## Reading a table of crystals of two elements: elastic constant C13, elastic constant C11 and volume per atom

Consider the following 16 crystals of two elements. Their elastic constant C13, elastic constant C11 and volume per atom were calculated using the unnamed code at the PBEsol level, and the results are given in the table. The mean atomic mass is simply worked out from the formula, and so stands apart from the calculated values.

```
crystal           C13 (GPa)  C11 (GPa)  volume per atom (Å³)  mean atomic mass (u)
AlP (NiAs type)       75.63     177.60                15.885                  29.0
TiS2 (rutile)         63.15      80.60                18.921                  37.3
Sc3O (P6_322)         50.45     157.35                17.270                  37.7
VS2 (rutile)          65.34      88.55                16.685                  38.4
ZrO2 (P4_2/nmc)       64.82     370.98                11.086                  41.1
SnO2 (P4_2/nmc)       75.41     271.33                11.398                  50.2
IrO2 (rutile)        217.16     334.41                10.509                  74.7
Ga7In (I4/mmm)        53.50      88.43                18.815                  75.4
Nb2Mo (I4/mmm)       141.96     357.69                16.678                  93.9
InAg5 (P-62m)         74.69     147.04                17.327                 109.0
TaNi (P4/nmm)        180.92     298.01                14.072                 119.8
PtAs (NiAs type)     121.60     192.92                17.562                 135.0
PtSn (NiAs type)      95.98     186.51                20.030                 156.9
InAu2 (I4/mmm)       107.20     113.36                18.759                 169.6
Pd2Pt7 (P-31m)       209.29     378.90                14.898                 175.4
TaPt (P4/nmm)        190.93     313.28                16.434                 188.0
```

Crystals with a higher elastic constant C13 tend, on the whole, to have a higher elastic constant C11 as well. Compare PtAs with ZrO2. The elastic constant C13 of PtAs is higher (121.60 GPa against 64.82 GPa), while its elastic constant C11 is lower (192.92 GPa against 370.98 GPa). The elastic constant C13 is highest for IrO2 (217.16 GPa) and lowest for Sc3O (50.45 GPa).